GPAW 26.7.0 calculations at the LDA level provide the lattice parameter c and effective electron mass listed here for 9 crystals of space group R-3c. No calculation is involved in the mean atomic mass, which is taken from the formula.

```
crystal,c (Å),electron mass (mₑ),mean atomic mass (u)
TaAgO3,13.705,0.450,67.4
In2S3,17.416,0.078,65.2
Ga2S3,16.479,0.078,47.1
CdCS3,18.419,0.482,44.1
CdCO3,15.706,0.634,34.5
Al2S3,16.194,0.439,30.0
NaPO3,11.695,1.102,20.4
Al2O3,12.930,0.399,20.4
AlH3,11.676,0.316,7.5
```

Lattice parameter c shows no clear dependence on effective electron mass here. A mean effective electron mass of 0.646 mₑ is found for the 4 crystals that contain oxygen, against 0.279 mₑ for the others.